For 18 films with (11-20) faces, the density of states near the Fermi level, mean nearest-neighbour distance and band gap were calculated with LDA, using VASP, and are collected in the following table.

```json
[
  {"crystal": "MgB2(11-20)", "crystal structure": "P6/mmm", "film": "7.6 Å", "DOS within 0.2 eV of the Fermi level (states/eV per atom)": 0.3, "mean nearest-neighbour distance (Å)": 1.90, "band gap (eV)": 0.0},
  {"crystal": "NaFeO2(11-20)", "crystal structure": "R-3m", "film": "5.7 Å", "DOS within 0.2 eV of the Fermi level (states/eV per atom)": 0.5, "mean nearest-neighbour distance (Å)": 1.95, "band gap (eV)": 0.0},
  {"crystal": "Ti2CN(11-20)", "crystal structure": "R-3m", "film": "6.0 Å", "DOS within 0.2 eV of the Fermi level (states/eV per atom)": 0.6, "mean nearest-neighbour distance (Å)": 1.99, "band gap (eV)": 0.0},
  {"crystal": "NbN(11-20)", "crystal structure": "WC type", "film": "10.2 Å", "DOS within 0.2 eV of the Fermi level (states/eV per atom)": 0.5, "mean nearest-neighbour distance (Å)": 2.14, "band gap (eV)": 0.0},
  {"crystal": "CoNiSi4(11-20)", "crystal structure": "R-3m", "film": "5.6 Å", "DOS within 0.2 eV of the Fermi level (states/eV per atom)": 0.6, "mean nearest-neighbour distance (Å)": 2.28, "band gap (eV)": 0.0},
  {"crystal": "CrCuSe2(11-20)", "crystal structure": "R3m", "film": "3.6 Å", "DOS within 0.2 eV of the Fermi level (states/eV per atom)": 0.4, "mean nearest-neighbour distance (Å)": 2.33, "band gap (eV)": 0.0},
  {"crystal": "Ag2F(11-20)", "crystal structure": "CdI2 type", "film": "5.8 Å", "DOS within 0.2 eV of the Fermi level (states/eV per atom)": 0.2, "mean nearest-neighbour distance (Å)": 2.37, "band gap (eV)": 0.0},
  {"crystal": "ZnGaNiBi(11-20)", "crystal structure": "P3m1", "film": "4.1 Å", "DOS within 0.2 eV of the Fermi level (states/eV per atom)": 0.7, "mean nearest-neighbour distance (Å)": 2.38, "band gap (eV)": 0.0},
  {"crystal": "AgAuSeS(11-20)", "crystal structure": "R3m", "film": "8.0 Å", "DOS within 0.2 eV of the Fermi level (states/eV per atom)": 0.5, "mean nearest-neighbour distance (Å)": 2.38, "band gap (eV)": 0.0},
  {"crystal": "TiS(11-20)", "crystal structure": "WC type", "film": "8.0 Å", "DOS within 0.2 eV of the Fermi level (states/eV per atom)": 1.0, "mean nearest-neighbour distance (Å)": 2.39, "band gap (eV)": 0.0},
  {"crystal": "Al5Ni2Cu2Pt(11-20)", "crystal structure": "P3m1", "film": "7.9 Å", "DOS within 0.2 eV of the Fermi level (states/eV per atom)": 0.4, "mean nearest-neighbour distance (Å)": 2.39, "band gap (eV)": 0.0},
  {"crystal": "CoAg(11-20)", "crystal structure": "WC type", "film": "6.6 Å", "DOS within 0.2 eV of the Fermi level (states/eV per atom)": 1.1, "mean nearest-neighbour distance (Å)": 2.40, "band gap (eV)": 0.0},
  {"crystal": "CoIr(11-20)", "crystal structure": "R-3m", "film": "5.2 Å", "DOS within 0.2 eV of the Fermi level (states/eV per atom)": 1.5, "mean nearest-neighbour distance (Å)": 2.43, "band gap (eV)": 0.0},
  {"crystal": "NiPt(11-20)", "crystal structure": "R-3m", "film": "8.0 Å", "DOS within 0.2 eV of the Fermi level (states/eV per atom)": 1.9, "mean nearest-neighbour distance (Å)": 2.50, "band gap (eV)": 0.0},
  {"crystal": "IrMo(11-20)", "crystal structure": "WC type", "film": "6.8 Å", "DOS within 0.2 eV of the Fermi level (states/eV per atom)": 1.1, "mean nearest-neighbour distance (Å)": 2.60, "band gap (eV)": 0.0},
  {"crystal": "Li(11-20)", "crystal structure": "–", "film": "8 Å, Li at the surface", "DOS within 0.2 eV of the Fermi level (states/eV per atom)": 0.6, "mean nearest-neighbour distance (Å)": 2.94, "band gap (eV)": 0.0},
  {"crystal": "Li3Sc2(11-20)", "crystal structure": "–", "film": "8 Å, Sc at the surface", "DOS within 0.2 eV of the Fermi level (states/eV per atom)": 2.1, "mean nearest-neighbour distance (Å)": 2.96, "band gap (eV)": 0.0},
  {"crystal": "LaY(11-20)", "crystal structure": "WC type", "film": "5.3 Å", "DOS within 0.2 eV of the Fermi level (states/eV per atom)": 1.9, "mean nearest-neighbour distance (Å)": 3.34, "band gap (eV)": 0.0}
]
```

Of all crystals listed, LaY(11-20) has the largest mean nearest-neighbour distance, at 3.34 Å, and MgB2(11-20) the smallest, at 1.90 Å. Where the density of states near the Fermi level is higher, the mean nearest-neighbour distance is mostly larger too. This does not hold for Ti2CN(11-20) and Al5Ni2Cu2Pt(11-20). The density of states near the Fermi level of Ti2CN(11-20) is higher (0.6 states/eV per atom against 0.4 states/eV per atom), but its mean nearest-neighbour distance is smaller, at 1.99 Å against 2.39 Å.